We look at 7 crystals that contain selenium in this table. The shear modulus and Debye temperature were calculated with HSEsol, using the unnamed code. The column for mean atomic mass needs no calculation. The formula gives it directly.

| crystal | shear modulus (GPa) | elastic Debye temperature (K) | mean atomic mass (u) |
|---|---|---|---|
| GaCuSeS (Cc) | 36.1 | 326.6 | 61.1 |
| CdPb3Se4 (Pm-3m) | 30.7 | 215.3 | 131.2 |
| LiAl2AgSe4 (I-4) | 19.7 | 249.6 | 60.6 |
| Ga2Cu2Se3S (C2) | 34.5 | 306.7 | 66.9 |
| Ga2Cu2SeS3 (C2) | 37.7 | 348.8 | 55.2 |
| Pd3Se2 (R32) | 37.7 | 264.3 | 95.4 |
| Cd3PbSe4 (Pm-3m) | 31.0 | 234.7 | 107.5 |

In most cases a higher shear modulus goes with a higher Debye temperature. Take Pd3Se2 and GaCuSeS. The shear modulus of Pd3Se2 is higher, 37.7 GPa against 36.1 GPa. But its Debye temperature is lower, 264.3 K against 326.6 K. The 3 crystals that contain sulfur have a mean shear modulus of 36.1 GPa. For the others the mean is 29.8 GPa. One caution: whether all of these crystals can actually be made is not something these calculations show. Some exist only on paper.